Listed here are formation energy and volume per atom for 11 crystals that contain sulfur. They were obtained from calculations with SIESTA 5.4.2 at the PBE level.

\begin{tabular}{lrrr}
\hline
crystal & structure & formation energy (eV/atom) & volume per atom (Å³) \\
\hline
NiS3 & Pmmm & 0.0726 & 14.687 \\
SiGe3S8 & C2 & -0.3505 & 24.583 \\
MnCdS2 & R3m & -0.6545 & 24.162 \\
AlGaIn2SeS5 & P1 & -0.6550 & 21.468 \\
Li2CdSnS4 & Pmn2\_1 & -0.9007 & 23.640 \\
TaSnS2 & P6\_3/mmc & -0.9284 & 21.417 \\
Li2ZrNiS4 & P2/m & -1.1595 & 17.353 \\
CaCuSO & Cmcm & -1.4276 & 15.608 \\
Ba2ScNbS6 & Fm-3m & -1.8074 & 24.458 \\
SrMgSO & R3m & -2.1309 & 18.177 \\
Ca2SO & P4/mmm & -2.4126 & 19.200 \\
\hline
\end{tabular}

The formation energy ranges from -2.4126 eV/atom for Ca2SO to 0.0726 eV/atom for NiS3. Sorting the crystals by volume per atom gives no systematic ordering of the formation energy. The 3 crystals that contain oxygen have a mean formation energy of -1.9904 eV/atom. For the others the mean is -0.7979 eV/atom.